This table contains 9 films that contain indium. For each, the minimum direct gap, mean nearest-neighbour distance, surface energy and electron affinity were calculated with PBEsol in VASP 6.6.1.

| crystal | crystal structure | film | minimum direct gap (eV) | mean nearest-neighbour distance (Å) | surface energy (J/m²) | electron affinity (eV) |
|---|---|---|---|---|---|---|
| Al2InP3(11-20) | P3m1 | 4.0 Å | 2.2 | 2.332 | 0.694 | 3.79 |
| GaIn3P4(010) | Cm | 10.2 Å | 1.4 | 2.436 | 0.610 | 3.91 |
| AlIn2SbAs2(11-20) | P3m1 | 8.6 Å | 1.0 | 2.573 | 0.461 | 3.98 |
| AlGaInSb3(010) | Cm | 13.3 Å | 0.8 | 2.675 | 0.483 | 4.02 |
| GaIn3N4(010) | Cm | 3.4 Å | 1.4 | 1.945 | 1.188 | 4.21 |
| GaInP2(11-20) | R3m | 10.0 Å | 1.3 | 2.386 | 0.702 | 4.30 |
| Al4InSb4P(100) | I-4 | 14.4 Å | 0.6 | 2.570 | 0.898 | 4.42 |
| Ti2InN3(10-10) | P-3m1 | 5.3 Å | 1.1 | 1.878 | 1.654 | 4.69 |
| AlIn2Cu3O6(100) | C2/m | 21.1 Å | 0.2 | 1.878 | 1.787 | 5.53 |

Crystals with a larger electron affinity tend to have a higher surface energy. AlIn2SbAs2(11-20) and Al2InP3(11-20) depart from this tendency. The electron affinity of AlIn2SbAs2(11-20) is larger (3.98 eV against 3.79 eV), but its surface energy is lower (0.461 J/m² against 0.694 J/m²). In the table, the electron affinity of AlIn2Cu3O6(100) (5.53 eV) is the largest, and that of Al2InP3(11-20) (3.79 eV) the smallest.